In the table below are the cohesive energies of 6 crystals of two elements. These values were not taken from elsewhere but calculated by us with Hartree-Fock in VASP. Structural relaxation had already been carried out with HSE06+D3 before these values were calculated. Unlike the other columns, the mean atomic mass was not calculated but taken from the formula of each crystal.

| crystal | structure | cohesive energy (eV/atom) | mean atomic mass (u) |
|---|---|---|---|
| CO2 | Cmce | 3.55 | 14.67 |
| CO2 | rutile | 3.55 | 14.67 |
| CO2 | P4_2/mnm | 3.55 | 14.67 |
| CS2 | P4_2/mnm | 2.31 | 25.38 |
| SiS2 | CdI2 type | 2.21 | 30.74 |
| SiSe2 | CdI2 type | 1.66 | 62.01 |

For the rest of the table the mean cohesive energy is 2.06 eV/atom, whereas for the 3 crystals that contain oxygen it is 3.55 eV/atom.